### Crystals that contain tungsten: density, transverse speed of sound and volume per atom

The table below lists the density, transverse speed of sound and volume per atom of 10 crystals that contain tungsten, as calculated with PBEsol in the unnamed code.

| crystal | density (g/cm³) | transverse speed of sound (km/s) | volume per atom (Å³) |
|---|---|---|---|
| W2C (Pnnm) | 17.1 | 3.27 | 12.290 |
| AlRuWC (P-6m2) | 11.1 | 3.04 | 12.106 |
| TiIrWMo (F-43m) | 14.4 | 2.91 | 14.973 |
| W6Mo (C2/m) | 18.2 | 2.90 | 15.643 |
| WGeC2 (P-4m2) | 9.2 | 2.85 | 12.670 |
| TaW12Mo (P-1) | 18.7 | 2.82 | 15.771 |
| Pt2WMo5 (P-4m2) | 14.3 | 2.63 | 15.266 |
| W2S3O3 (C2/m) | 5.2 | 2.44 | 20.543 |
| MgWSe4 (P2/c) | 6.3 | 1.70 | 23.073 |
| K2WCl6 (Fm-3m) | 3.5 | 1.53 | 25.276 |

- Among the crystals in the table, W2C has the highest transverse speed of sound, at 3.27 km/s, while K2WCl6 has the lowest, at 1.53 km/s.
- A larger volume per atom is usually accompanied by a lower transverse speed of sound in this table.
- Not every crystal fits. W2C has a larger volume per atom than AlRuWC (12.290 Å³ against 12.106 Å³), but a higher transverse speed of sound (3.27 km/s against 3.04 km/s).
- Splitting the table into the 3 crystals that contain carbon and the remainder gives mean transverse speeds of sound of 3.05 km/s and 2.42 km/s, respectively.